### Volume per atom, shear modulus and elastic constant C12 of crystals of space group P-3m1

The table below lists volume per atom, shear modulus and elastic constant C12 for 9 crystals of space group P-3m1, calculated with PBE+D3(BJ) in the unnamed code.

| crystal | volume per atom (Å³) | shear modulus (GPa) | C12 (GPa) |
|---|---|---|---|
| HfSnTe4 | 30.17 | 14.4 | 22.1 |
| HfSn3Se8 | 25.40 | 18.7 | 30.4 |
| Hf2SnSe6 | 24.82 | 23.5 | 24.9 |
| Zr2Hf3Se10 | 24.33 | 27.0 | 23.1 |
| ZrSn3S8 | 22.49 | 21.6 | 34.1 |
| Mo2TeSe3 | 20.78 | 40.5 | 37.4 |
| W2Se3S | 19.21 | 45.8 | 40.3 |
| TaWS4 | 18.12 | 37.7 | 62.9 |
| MgH2O2 | 7.97 | 42.1 | 46.0 |

The table shows a tendency for elastic constant C12 to be lower where volume per atom is larger. HfSn3Se8 and Zr2Hf3Se10 do not fit this pattern. Volume per atom is larger for HfSn3Se8 (25.40 Å³ against 24.33 Å³), while its elastic constant C12 is higher (30.4 GPa against 23.1 GPa). TaWS4 has the highest elastic constant C12, 62.9 GPa, and HfSnTe4 the lowest, 22.1 GPa. The 4 entries that contain hafnium have an average elastic constant C12 of 25.1 GPa, compared with 44.1 GPa for all other entries.